## Volume per atom and band gap of crystals that contain silver from calculation

For 9 crystals that contain silver I calculated the volume per atom and band gap with MS0, running the calculations in VASP 6.6.1. The results are in the table that follows.

```
crystal,volume per atom (Å³),band gap (eV)
AgPN2 (I-42d),11.0,2.18
AlAgS2 (P6_3/mmc),19.7,2.30
AgGaS2 (I-42d),21.6,1.46
Al2AgAsSe2 (I-4m2),24.1,1.44
AlAgSe2 (I-42d),24.5,1.74
Sc2AgAsSe2 (I-4m2),28.1,1.26
In2AgAsSe2 (I-4m2),28.3,0.00
AgBiTe2 (R-3m),28.3,0.00
GaAgTe2 (I-42d),30.0,0.43
```

If I take the 3 crystals that contain aluminium, their band gaps average 1.83 eV. For the rest of the table the average is 0.89 eV. On the whole, the volume per atom is smaller where the band gap is larger, though not in every case. Compare GaAgTe2 with In2AgAsSe2. Although GaAgTe2 has the larger band gap, 0.43 eV against 0.00 eV, its volume per atom of 30.0 Å³ is larger than that of In2AgAsSe2, 28.3 Å³.